Crystals of the Cu3Au type compared by transverse speed of sound, Fermi velocity and lattice parameter a

The table below lists the transverse speed of sound, Fermi velocity and lattice parameter a of 7 crystals of the Cu3Au type, all calculated with rev-vdW-DF2 in VASP.

| crystal | transverse speed of sound (km/s) | mean Fermi velocity (×10⁵ m/s) | a (Å) |
|---|---|---|---|
| PtRu3 | 3.6 | 5.722 | 3.8206 |
| TiZn3 | 2.6 | 3.470 | 3.8960 |
| NiPd3 | 2.3 | 2.565 | 3.8245 |
| MnPt3 | 2.3 | 3.925 | 3.9032 |
| NiPt3 | 2.2 | 3.032 | 3.8560 |
| LuGa3 | 2.1 | 8.022 | 4.1812 |
| MgGa3 | 1.5 | 12.111 | 4.1929 |

For the transverse speed of sound, the extremes are PtRu3 (3.6 km/s) and MgGa3 (1.5 km/s), the former being the highest and the latter the lowest. The lattice parameter a and the transverse speed of sound tend to move in opposite directions: a larger lattice parameter a mostly goes with a lower transverse speed of sound. The trend does not hold for TiZn3 and NiPd3. Although the lattice parameter a of TiZn3 is larger (3.8960 Å against 3.8245 Å), its transverse speed of sound of 2.6 km/s is higher than the 2.3 km/s of NiPd3. Of the crystals in the table, 3 contain platinum. Their transverse speed of sound averages 2.7 km/s, against 2.1 km/s for the others. Compare PtRu3 and NiPd3: their lattice parameters a are almost equal, at 3.8206 Å and 3.8245 Å, whereas their transverse speeds of sound differ markedly, at 3.6 km/s and 2.3 km/s.